# Table of volume per atom, formation energy and Fermi velocity for crystals of two elements

The table covers 9 crystals of two elements. Their volume per atom, formation energy and Fermi velocity were obtained from calculations with PBEsol+D3(BJ) in GPAW.

| crystal | volume per atom (Å³) | formation energy (eV/atom) | mean Fermi velocity (×10⁵ m/s) |
|---|---|---|---|
| CsN2 (I4/mmm) | 23.81 | -0.309 | 4.02 |
| GaSe (zinc blende) | 27.05 | -0.107 | 4.05 |
| CaSi2 (R-3m) | 21.22 | -0.461 | 4.06 |
| SrN2 (I4/mmm) | 14.38 | -0.729 | 5.41 |
| GeC (NiAs type) | 10.23 | 1.198 | 6.82 |
| GeC (rock salt) | 9.99 | 1.056 | 6.96 |
| BP (NiAs type) | 9.86 | 0.627 | 10.45 |
| BP (rock salt) | 9.62 | 0.488 | 10.82 |
| Al2Pb (CdI2 type) | 20.96 | 0.256 | 12.28 |

Fermi velocity and volume per atom mostly move in opposite directions in this set. Al2Pb has a higher Fermi velocity than GeC (rock salt), 12.28 ×10⁵ m/s against 6.96 ×10⁵ m/s, but a larger volume per atom, 20.96 Å³ against 9.99 Å³. This runs against the trend. Al2Pb marks the upper end of the Fermi velocity range with 12.28 ×10⁵ m/s, and CsN2 the lower end with 4.02 ×10⁵ m/s.